## Density, volume per atom and band gap in crystals with the cubic perovskite structure

This table gives calculated values of the density, volume per atom and band gap for 7 crystals with the cubic perovskite structure. The calculations were carried out with PBE+D3 in SIESTA.

```
crystal	density (g/cm³)	volume per atom (Å³)	band gap (eV)
SiPbO3	8.997	10.46	1.235
LaAlO3	6.482	10.96	3.482
KMgH3	1.701	12.97	2.411
RbMgF3	3.929	14.10	6.855
RbCaF3	3.318	18.27	6.434
CsCdF3	5.378	18.67	3.339
CsCdCl3	3.916	29.82	1.758
```

- The band gap ranges from 1.235 eV for SiPbO3 to 6.855 eV for RbMgF3.
- No clear connection between the density and the band gap can be seen among these crystals.
- The 3 crystals that contain fluorine have a mean band gap of 5.543 eV, compared with 2.222 eV for the others.
- Although RbMgF3 and CsCdCl3 are almost equal in density, at 3.929 g/cm³ and 3.916 g/cm³, their band gap differs markedly: 6.855 eV against 1.758 eV.

It is common for PBE+D3 to give band gaps smaller than those measured.